## A table of density of states near the Fermi level, degree of spin polarisation near the Fermi level and net spin moment per atom for crystals of space group P-4m2

For 9 crystals of space group P-4m2, the density of states near the Fermi level, degree of spin polarisation near the Fermi level and net spin moment per atom were calculated with revTPSS in VASP, and the table gathers the results. Before these calculations, the crystal structures were relaxed with PBE. Mean atomic masses are fixed by the formula alone and are not outputs of the calculations.

```
crystal,DOS within 0.2 eV of the Fermi level (states/eV per atom),degree of spin polarisation (%),mean atomic mass (u),net moment per atom (μB)
Mn2Co3Ni3,1.273,4,58,1.466
Mn2Co3Pt3,1.210,22,109,1.595
MnCoPd3Pt3,0.989,10,127,0.950
MnFeCo3Ni3,0.956,39,58,1.560
MnCo4Ni3,0.944,53,58,1.495
Mn2Co3Pd3,0.907,52,76,1.700
Fe2Co3Au3,0.750,61,110,1.407
Fe2Co3Cu3,0.658,54,60,1.335
ZnCuO2,0.520,69,40,0.242
```

Across the table, densities of states near the Fermi level run from 0.520 states/eV per atom for ZnCuO2 to 1.273 states/eV per atom for Mn2Co3Ni3. A higher degree of spin polarisation near the Fermi level generally goes with a lower density of states near the Fermi level here, although individual crystals may not follow it. Mn2Co3Pt3 and MnCoPd3Pt3 do not fit the pattern. The degree of spin polarisation near the Fermi level of Mn2Co3Pt3, 22 %, is higher than that of MnCoPd3Pt3, 10 %, but its density of states near the Fermi level is higher: 1.210 states/eV per atom versus 0.989 states/eV per atom.